GPAW 26.7.0 was used with PBE+D3 to calculate the minimum direct gap, mean nearest-neighbour distance and density of 18 crystals of space group R3m. The table gives the results.

| crystal | minimum direct gap (eV) | mean nearest-neighbour distance (Å) | density (g/cm³) |
|---|---|---|---|
| AlBPN | 1.65 | 1.7704 | 2.98 |
| InS | 0.71 | 2.5337 | 4.61 |
| KBrO3 | 3.56 | 1.9523 | 3.15 |
| GaAlAs2 | 0.80 | 2.4717 | 4.39 |
| AlInAs2 | 0.50 | 2.5110 | 4.69 |
| InSe | 0.26 | 2.6607 | 5.42 |
| LiHO | 4.82 | 1.3094 | 1.72 |
| Zn2TeS | 0.36 | 2.4105 | 5.08 |
| MgSiN2 | 1.56 | 1.7903 | 3.06 |
| ZnSiN2 | 0.66 | 1.7863 | 4.75 |
| GaSe | 0.72 | 2.4707 | 4.90 |
| GaInSeS | 0.71 | 2.5128 | 4.76 |
| GaBPN | 0.69 | 1.7764 | 4.32 |
| CsGeBr3 | 1.00 | 2.8709 | 4.13 |
| CsGeI3 | 0.84 | 3.0859 | 4.48 |
| Mg2TeS | 1.54 | 2.5312 | 3.16 |
| InTe | 0.16 | 2.8190 | 5.60 |
| MgGeN2 | 0.15 | 1.8911 | 4.27 |

For InTe, the density is 5.60 g/cm³. No other crystal here reaches that. At the other end stands LiHO, with 1.72 g/cm³. In most pairs of crystals, the one with the higher density has the smaller minimum direct gap.

GaSe and MgGeN2 break the tendency. With 4.90 g/cm³, the density of GaSe is higher than the 4.27 g/cm³ of MgGeN2. Its minimum direct gap, 0.72 eV, is larger than the 0.15 eV of MgGeN2. 5 crystals in the table contain indium. Their mean density is 5.02 g/cm³. The others average 3.88 g/cm³. The series InS 4.61 g/cm³, InSe 5.42 g/cm³, InTe 5.60 g/cm³ replaces one element by the next one down its group. The density climbs with every replacement. KBrO3 and Mg2TeS have nearly the same density, 3.15 g/cm³ and 3.16 g/cm³. Their minimum direct gap differs clearly, 3.56 eV against 1.54 eV. These calculations do not tell whether each crystal can be made. Some of them are only hypothetical.